Crystals that contain hafnium: density of states near the Fermi level, density and volume per atom

We run PBE calculations in CP2K 2026.2 on 13 crystals that contain hafnium and collect their density of states near the Fermi level, density and volume per atom in the table below. One column is not a calculated result: the mean atomic mass, which we read off the formula.

```
crystal,DOS within 0.2 eV of the Fermi level (states/eV per atom),mean atomic mass (u),density (g/cm³),volume per atom (Å³)
HfVO4 (R-3m),0.49,48.90,8.2,9.907
HfNb4C2N3 (R-3m),0.41,61.62,9.1,11.289
HfRu2N3 (P-3m1),0.67,70.44,11.3,10.361
Hf2TiN3 (P-3m1),0.34,74.48,11.3,10.991
Hf2NbVSi4 (Pmmm),0.58,76.65,7.9,16.058
HfV2Co2 (I4/mmm),0.87,79.65,9.1,14.606
ScHfCu2 (Pm),0.70,87.63,8.4,17.378
HfAl (Cmcm),0.56,102.74,9.0,19.032
HfPtSi2 (Pmma),0.50,107.44,10.9,16.370
HfTaC (P3m1),0.95,123.82,13.7,14.979
HfWC (P3m1),0.31,124.78,14.8,14.017
Hf4Ge3Sn (R3m),0.40,131.32,10.1,21.562
Hf3Sb (P6_3/mmc),1.20,164.31,12.5,21.779
```

- If we scan the volume per atom column, Hf3Sb comes out on top and HfVO4 ends up at the bottom.
- The table shows a clear tendency. Crystals whose volume per atom is larger mostly have a mean atomic mass that is higher too.
- Not every pair follows it. ScHfCu2 has a volume per atom of 17.378 Å³ and HfWC one of 14.017 Å³, but the mean atomic mass of ScHfCu2 is 87.63 u, which is lower than the 124.78 u of HfWC.
- The same thing happens with HfAl and HfTaC. Going from HfTaC to HfAl, the volume per atom rises from 14.979 Å³ to 19.032 Å³, and still the mean atomic mass of HfAl, at 102.74 u, is lower than the 123.82 u of HfTaC.
- We get a mean volume per atom of 10.880 Å³ for the 3 crystals that contain nitrogen and 16.569 Å³ for all the others.